We calculate the effective electron mass and minimum direct gap of 6 crystals of two elements with MS2, using GPAW 26.7.0, and collect the results below. The crystal structures come from an earlier relaxation with r2SCAN. The mean atomic mass column reflects the formula of each crystal, not a computed value.

| crystal | structure | electron mass (mₑ) | minimum direct gap (eV) | mean atomic mass (u) |
|---|---|---|---|---|
| FeS2 | Pnnm | 0.83 | 2.131 | 40 |
| HfO2 | fluorite | 0.83 | 4.025 | 70 |
| TiO2 | fluorite | 0.85 | 2.246 | 27 |
| Ge7C5 | R3 | 0.33 | 0.922 | 47 |
| ZrO2 | fluorite | 0.84 | 4.115 | 41 |
| FeSe2 | Pnnm | 0.62 | 1.480 | 71 |

The effective electron mass ranges from 0.33 mₑ for Ge7C5 up to 0.85 mₑ for TiO2. The minimum direct gap and the effective electron mass mostly increase together across the table.

One exception is HfO2 compared with TiO2. Its minimum direct gap is larger (4.025 eV against 2.246 eV), while its effective electron mass is smaller (0.83 mₑ against 0.85 mₑ). Replacing one element by the next in its group lowers the effective electron mass each time: TiO2 0.85 mₑ, ZrO2 0.84 mₑ, HfO2 0.83 mₑ.